### Crystals of space group P-6m2 that contain carbon: elastic constant C11 and lattice parameter a

This table holds calculated elastic constant C11 and lattice parameter a for 7 crystals of space group P-6m2 that contain carbon. The method is PBEsol, the program GPAW.

```
crystal    C11 (GPa)  a (Å)
W2MoC3        701.17   2.90
TaW2C3        647.80   2.93
Ti4AlCdC2     299.46   3.05
KAgMo2C2      184.05   3.11
Ga3InC3       230.95   3.45
Ge3C          127.28   3.60
Ca2Y2As2C      94.79   4.16
```

The elastic constant C11 is highest for W2MoC3 and lowest for Ca2Y2As2C, at 701.17 GPa and 94.79 GPa. The elastic constant C11 mostly falls as the lattice parameter a rises: a larger lattice parameter a tends to mean a lower elastic constant C11. Compare Ga3InC3 with KAgMo2C2: lattice parameter a 3.45 Å against 3.11 Å, elastic constant C11 230.95 GPa against 184.05 GPa. The lattice parameter a of Ga3InC3 is larger, and still its elastic constant C11 is higher.